Table of formation energy and mean nearest-neighbour distance for crystals of space group I-42d

Below are 9 crystals of space group I-42d with their formation energy and mean nearest-neighbour distance. All values are calculated, with PBE+D3 in CP2K 2026.2.

```
crystal  formation energy (eV/atom)  mean nearest-neighbour distance (Å)
SnO2                          −1.19                                1.972
ZnCl2                         −1.25                                2.295
CuInS2                        −0.60                                2.354
GaCuSe2                       −0.52                                2.422
MgSiAs2                       −0.34                                2.437
CdSiAs2                       −0.15                                2.441
SnSe2                         −0.28                                2.577
MgCdSe2                       −0.92                                2.600
SnTe2                         −0.07                                2.804
```

Where the mean nearest-neighbour distance is larger, the formation energy tends to be higher too. One deviation concerns MgCdSe2 and MgSiAs2: with 2.600 Å against 2.437 Å, MgCdSe2 has the larger mean nearest-neighbour distance, yet its formation energy, −0.92 eV/atom, is lower than the −0.34 eV/atom of MgSiAs2.

In mean nearest-neighbour distance, SnSe2 and MgCdSe2 are almost equal, at 2.577 Å and 2.600 Å. In formation energy they are not, at −0.28 eV/atom and −0.92 eV/atom. The formation energy ranges from −1.25 eV/atom for ZnCl2 to −0.07 eV/atom for SnTe2.